**Mean nearest-neighbour distance, density of states near the Fermi level, work function and surface energy of films with (010) faces**

Let me start with what is in the table: 15 films with (010) faces and their mean nearest-neighbour distance, density of states near the Fermi level, work function and surface energy, each value from a VASP calculation with PBEsol.

| crystal | crystal structure | film | mean nearest-neighbour distance (Å) | DOS within 0.2 eV of the Fermi level (states/eV per atom) | work function (eV) | surface energy (J/m²) |
|---|---|---|---|---|---|---|
| CrSb2(010) | Pnnm | 13.5 Å | 2.68 | 0.769 | 4.6 | 1.06 |
| Ti2WMoC4(010) | C2/m | 6.1 Å | 2.05 | 0.481 | 4.2 | 3.31 |
| Ta3CN2(010) | Ama2 | 13.5 Å | 2.05 | 0.372 | 4.7 | 3.79 |
| ZrRuSi2(010) | Pmc2_1 | 21.2 Å | 2.49 | 0.598 | 3.0 | 2.70 |
| Al3Ag(010) | R-3m | 7.2 Å | 2.75 | 0.303 | 4.2 | 1.05 |
| InPtSn(010) | Pmmn | 4.5 Å | 2.70 | 0.465 | 4.4 | 0.89 |
| Ti2CoPtSi2(010) | P2_1/m | 3.7 Å | 2.33 | 0.735 | 4.7 | 2.43 |
| LaSi(010) | Pnma | 7.9 Å | 2.74 | 0.771 | 2.9 | 1.03 |
| TiAl4Ni(010) | Amm2 | 7.8 Å | 2.54 | 0.600 | 4.3 | 1.65 |
| Zr2VN3(010) | Immm | 4.5 Å | 2.14 | 0.519 | 2.7 | 1.39 |
| WMo2(010) | Fmmm | 8.9 Å | 2.66 | 0.907 | 4.8 | 3.26 |
| ZrHfN2(010) | C2/m | 6.4 Å | 2.14 | 0.435 | 3.3 | 3.02 |
| Y2AlSi2Sn(010) | C2/m | 4.2 Å | 2.67 | 0.533 | 3.3 | 1.10 |
| TaNbW2Si8(010) | Cmm2 | 12.0 Å | 2.55 | 0.464 | 4.3 | 2.43 |
| Co4Rh(010) | Immm | 5.2 Å | 2.41 | 1.668 | 4.8 | 2.88 |

If we look down the surface energy column, Ta3CN2(010) has the highest surface energy, 3.79 J/m², while InPtSn(010) has the lowest surface energy, 0.89 J/m². As a rough rule in this table, a larger mean nearest-neighbour distance goes along with a lower surface energy, with some exceptions. One exception is WMo2(010) against Zr2VN3(010): WMo2(010) has the larger mean nearest-neighbour distance (2.66 Å against 2.14 Å), yet its surface energy is higher, 3.26 J/m² against 1.39 J/m².